This table holds calculated formation energy, mean nearest-neighbour distance and density for 9 crystals that contain molybdenum. The method is AM05, and the program is SIESTA. The column of mean atomic mass follows directly from each formula.

```json
[
  {"crystal": "AlMoN2 (P3m1)", "formation energy (eV/atom)": -0.776, "mean nearest-neighbour distance (Å)": 1.907, "mean atomic mass (u)": 37.74, "density (g/cm³)": 5.65},
  {"crystal": "CrMoN2 (P-3m1)", "formation energy (eV/atom)": -0.755, "mean nearest-neighbour distance (Å)": 2.053, "mean atomic mass (u)": 43.99, "density (g/cm³)": 8.24},
  {"crystal": "TiVMoN3 (Imm2)", "formation energy (eV/atom)": -1.249, "mean nearest-neighbour distance (Å)": 2.059, "mean atomic mass (u)": 39.46, "density (g/cm³)": 7.07},
  {"crystal": "Ba2NiMoO6 (Fm-3m)", "formation energy (eV/atom)": -2.296, "mean nearest-neighbour distance (Å)": 2.128, "mean atomic mass (u)": 52.53, "density (g/cm³)": 6.78},
  {"crystal": "WMo3N4 (P6_3mc)", "formation energy (eV/atom)": -0.687, "mean nearest-neighbour distance (Å)": 2.137, "mean atomic mass (u)": 65.96, "density (g/cm³)": 11.09},
  {"crystal": "Ta3MoC4 (Pm-3m)", "formation energy (eV/atom)": -0.505, "mean nearest-neighbour distance (Å)": 2.206, "mean atomic mass (u)": 85.86, "density (g/cm³)": 13.29},
  {"crystal": "NbMo2 (CdI2 type)", "formation energy (eV/atom)": 0.319, "mean nearest-neighbour distance (Å)": 2.675, "mean atomic mass (u)": 94.94, "density (g/cm³)": 9.58},
  {"crystal": "TaMo3 (P2/m)", "formation energy (eV/atom)": -0.098, "mean nearest-neighbour distance (Å)": 2.727, "mean atomic mass (u)": 117.20, "density (g/cm³)": 12.29},
  {"crystal": "Rb4MoS4 (P-43m)", "formation energy (eV/atom)": -0.925, "mean nearest-neighbour distance (Å)": 2.768, "mean atomic mass (u)": 62.90, "density (g/cm³)": 3.09}
]
```

The mean atomic mass is mostly higher where the formation energy is higher. Compare AlMoN2 with Ba2NiMoO6. With −0.776 eV/atom, AlMoN2 has the higher formation energy (against −2.296 eV/atom), yet its mean atomic mass of 37.74 u is lower than the 52.53 u of Ba2NiMoO6.